### Crystals of space group Pmma that contain tungsten compared by formation energy, density and mean nearest-neighbour distance

The table lists the formation energy, density and mean nearest-neighbour distance of 11 crystals of space group Pmma that contain tungsten, calculated with r2SCAN in the unnamed code.

```
crystal    formation energy (eV/atom)  density (g/cm³)  mean nearest-neighbour distance (Å)
WMoO6                          -2.110             5.72                               1.8960
WTeO6                          -1.533             6.29                               1.8861
TiWO4                          -2.576             7.20                               1.9256
ReWO6                          -2.019             7.22                               1.8770
VWB4                           -0.405             9.29                               1.9303
ZrTiTa2W2                       0.162            13.39                               2.7674
CuW                             0.378            14.92                               2.6174
NiW                             0.081            15.45                               2.5913
CoW                             0.206            15.73                               2.5760
RuW                             0.103            16.07                               2.6794
IrW                            -0.298            20.99                               2.7208
```

In most of the table, where the formation energy is higher, the mean nearest-neighbour distance is larger as well. The tendency does not hold for CoW and IrW. The formation energy of CoW, 0.206 eV/atom, is higher than that of IrW, -0.298 eV/atom, but its mean nearest-neighbour distance, 2.5760 Å, is smaller than the 2.7208 Å of IrW. Among the 4 crystals that contain oxygen, the formation energy averages -2.059 eV/atom, and among the others it averages 0.032 eV/atom.